For 8 crystals of space group I4_1md that contain nitrogen, the table gives the formation energy and lattice parameter c as calculated with PBEsol in VASP.

| crystal | formation energy (eV/atom) | c (Å) |
|---|---|---|
| NbNO | −1.8100 | 10.2100 |
| NbN | −1.3487 | 10.2392 |
| TiMoN | −0.9782 | 8.0834 |
| TiWN | −0.9056 | 7.9448 |
| VMoN | −0.7497 | 7.7310 |
| TiSiN | −0.6701 | 7.6324 |
| NbMnN | −0.5820 | 7.9631 |
| WMoN | −0.3378 | 7.9199 |

Formation energy and lattice parameter c mostly run opposite: a higher formation energy usually comes with a smaller lattice parameter c. NbMnN and VMoN are an exception. With −0.5820 eV/atom against −0.7497 eV/atom, NbMnN has the higher formation energy, yet its lattice parameter c of 7.9631 Å is larger than the 7.7310 Å of VMoN.

Of the crystals, 3 contain niobium. Their mean lattice parameter c is 9.4708 Å, against 7.8623 Å for the others. At 10.2392 Å, the lattice parameter c of NbN is the largest in the table. At 7.6324 Å, that of TiSiN is the smallest.